# Single layers: band gap and effective electron mass

Below are 17 single layers with their band gap and effective electron mass. The values come from GLLB-SC calculations run in GPAW 26.7.0. The structures come from an earlier relaxation with r2SCAN.

```
crystal,band gap (eV),electron mass (mₑ)
CdF2,7.3,0.654
TlF,6.3,0.389
AlN,6.2,0.508
SbAsO4,5.9,0.743
Ga4Se3S,3.3,0.254
InF,3.2,0.484
HgI2,3.2,0.502
Ga8TeSe3S4,3.1,0.347
GeP,2.6,0.273
WMoSe2S2,2.1,0.381
PdS2,1.9,0.610
W2TeSe3,1.9,0.339
Mo4Te3Se4S,1.8,0.588
PtSnSe2S2,1.6,0.501
PtSnSe3S,1.5,0.491
VReSe4,1.4,0.575
BaIn2Te4,1.3,0.325
```

- Between the effective electron mass and the band gap, this table shows no clear connection.
- Compare AlN and HgI2. Their effective electron masses nearly match at 0.508 mₑ and 0.502 mₑ, while their band gaps are 6.2 eV and 3.2 eV.
- The band gap is largest for CdF2, at 7.3 eV, and smallest for BaIn2Te4, at 1.3 eV.
- The mean band gap is 5.6 eV for the 3 crystals that contain fluorine and 2.7 eV for all others.